Computed Debye temperature and Young's modulus across crystals of space group R-3m

For 14 crystals of space group R-3m, the Debye temperature and Young's modulus shown below come from calculations with PBEsol, run in the unnamed plane-wave code.

| crystal | elastic Debye temperature (K) | Young's modulus (GPa) |
|---|---|---|
| YHf2B6 | 744 | 508.5 |
| Ti3N2 | 653 | 257.1 |
| ZrNiSi4 | 534 | 192.7 |
| Ti2Ni3S2 | 445 | 159.6 |
| AlPd | 378 | 155.4 |
| SnN3 | 432 | 131.7 |
| Ti3Co4Ag | 350 | 130.2 |
| Sc2GeTe | 328 | 105.5 |
| ThGa2C | 270 | 104.0 |
| Y4Se3 | 289 | 93.7 |
| Cd2SeS | 273 | 88.8 |
| Y4GaAgHg2 | 220 | 78.0 |
| LiInTe2 | 206 | 51.4 |
| CaPbCl4 | 200 | 35.4 |

- By and large, the higher the Debye temperature, the higher the Young's modulus.
- The tendency has exceptions, among them SnN3 and AlPd. Although the Debye temperature of SnN3 is higher, at 432 K against 378 K, its Young's modulus is lower: 131.7 GPa against 155.4 GPa.
- YHf2B6 tops the list for Debye temperature with 744 K, while CaPbCl4 comes last with 200 K.